For 15 films that contain titanium, the surface energy and mean nearest-neighbour distance were calculated with SevenNet-l3i5 using SevenNet 0.13.0, and the results are collected in the table below.

```
crystal          crystal structure    film  surface energy (J/m²)  mean nearest-neighbour distance (Å)
TiZn3(111)              Cu3Au type   8.9 Å                   1.17                               2.7043
TiSe(010)                     Pnma   6.8 Å                   0.76                               2.4988
HfTiSi2(100)                Pmn2_1   5.5 Å                   1.87                               2.5559
TiSiO4(010)                   Cmmm  12.7 Å                   0.84                               1.8166
TiSiC2(11-20)                  R3m   7.9 Å                   1.66                               1.8990
ZrTiSi2(010)                Pmc2_1   5.2 Å                   1.96                               2.5270
TiSi2(001)                    Cmcm   7.2 Å                   1.82                               2.5196
TiMoN2(11-20)                P-6m2   4.3 Å                   2.18                               2.0384
TiZnO3(0001)                   R-3   9.4 Å                   0.46                               1.9051
TiAl2CoNi2(010)               Amm2   6.2 Å                   1.58                               2.4604
ZrHfTiN3(010)                 Imm2   8.9 Å                   1.36                               2.1476
TiNbC2(110)                 P4/mmm   4.4 Å                   1.75                               2.1276
TiPd3(111)              Cu3Au type   8.9 Å                   1.21                               2.6080
TiNiSi2(100)                Pmn2_1   5.7 Å                   1.30                               2.4125
TiB(001)                      Pnma   9.1 Å                   2.90                               2.0228
```

Sorting by mean nearest-neighbour distance does not bring the surface energy into any recognisable order. Although the mean nearest-neighbour distance of TiSe(010) (2.4988 Å) is close to that of ZrTiSi2(010) (2.5270 Å), their surface energy differs markedly: 0.76 J/m² against 1.96 J/m².